Mean nearest-neighbour distance, lattice parameter b and lattice parameter c for a set of crystals of the NiAs type

The table below lists the mean nearest-neighbour distance, lattice parameter b and lattice parameter c of 6 crystals of the NiAs type, as calculated with PBEsol in VASP.

```
crystal  mean nearest-neighbour distance (Å)  b (Å)  c (Å)
HfSi                                    2.70  6.370  6.623
NiTe                                    2.61  6.883  5.185
TiTe                                    2.76  6.255  7.227
MnBi                                    2.81  7.318  5.627
MnSb                                    2.67  6.913  5.457
VO                                      2.07  4.577  5.609
```

Among these crystals, MnBi has the largest mean nearest-neighbour distance and VO the smallest. In most cases, the crystals whose mean nearest-neighbour distance is larger are also those whose lattice parameter c is larger. One exception is NiTe. Its mean nearest-neighbour distance of 2.61 Å exceeds the 2.07 Å of VO, while its lattice parameter c, at 5.185 Å, is smaller than that of VO, at 5.609 Å.